## Computed minimum direct gaps for crystals that contain sulfur

We calculated the minimum direct gaps of 7 crystals that contain sulfur with r2SCAN in VASP 6.6.1. The results are collected in the table. All calculations start from structures relaxed with PBEsol. The column with the mean atomic mass follows from the formula alone.

| crystal | mean atomic mass (u) | minimum direct gap (eV) |
|---|---|---|
| CaLa3As3S (P-6m2) | 89.20 | 1.12 |
| Zn4Te2SeS (Amm2) | 78.47 | 1.13 |
| ZnIn2S4 (spinel) | 60.47 | 2.11 |
| MgZn3HgS5 (R3m) | 58.13 | 1.44 |
| Rb2Se2SN2O3 (Pm) | 43.69 | 1.36 |
| Na4SnS4 (P-42_1c) | 37.66 | 2.67 |
| NaS (P6_3/mmc) | 27.52 | 1.67 |

The minimum direct gap and the mean atomic mass tend to run in opposite directions: a larger minimum direct gap usually comes with a lower mean atomic mass. The tendency fails for ZnIn2S4 and Rb2Se2SN2O3. Although ZnIn2S4 has the larger minimum direct gap, 2.11 eV against 1.36 eV, its mean atomic mass of 60.47 u is higher than the 43.69 u of Rb2Se2SN2O3. The minimum direct gap ranges from 1.12 eV for CaLa3As3S to 2.67 eV for Na4SnS4.

The calculations leave open whether all of these crystals can be made. Some of them have only been proposed on paper.